### Point defects in crystals that contain carbon: change in volume per atom, distance to the site's neighbours and substitution energy

Below are 10 point defects in crystals that contain carbon with their change in volume per atom, distance to the site's neighbours and substitution energy. The values come from PET-OMat-S calculations run in UPET 0.3.1.

| crystal | crystal structure | defect | change in volume (%) | mean distance to neighbours (Å) | substitution energy (eV) |
|---|---|---|---|---|---|
| Si4SnC5 | Cm | B-doped, cell of 30 atoms | 1.6 | 1.949 | 1.364 |
| Si3Ge2Sn2C3 | P3m1 | Sb-doped, cell of 30 atoms | 0.4 | 2.211 | 1.229 |
| ZrWC | P3m1 | Y-doped, cell of 27 atoms | 1.1 | 2.359 | 1.375 |
| Si4GeSnC4 | P3m1 | B-doped, cell of 30 atoms | 1.5 | 2.005 | 0.207 |
| Hf2Si3C5 | P3m1 | N-doped, cell of 30 atoms | −0.8 | 1.983 | −1.306 |
| Si6Ge5C | P3m1 | As-doped, cell of 36 atoms | 0.1 | 2.427 | 0.172 |
| VC | rock salt | Zr-doped, cell of 32 atoms | 2.8 | 2.179 | 0.273 |
| Zr2CN | R-3m | B-doped, cell of 32 atoms | 0.7 | 2.359 | 1.023 |
| Si2Ge2SnC | Cm | N-doped, cell of 36 atoms | 0.1 | 1.902 | −1.226 |
| ZrHfCN | R3m | P-doped, cell of 32 atoms | 3.2 | 2.461 | 2.854 |

The substitution energy is highest for P-doped ZrHfCN, at 2.854 eV, and lowest for N-doped Hf2Si3C5, at −1.306 eV. In most pairs of crystals, the one with the higher substitution energy also has the larger change in volume per atom. Compare Sb-doped Si3Ge2Sn2C3 with B-doped Si4GeSnC4. With 1.229 eV against 0.207 eV, Sb-doped Si3Ge2Sn2C3 has the higher substitution energy. Its change in volume per atom, however, is smaller, at 0.4 % against 1.5 %. Crystals that contain zirconium, 3 in all, average 1.751 eV in substitution energy, against 0.102 eV for the rest.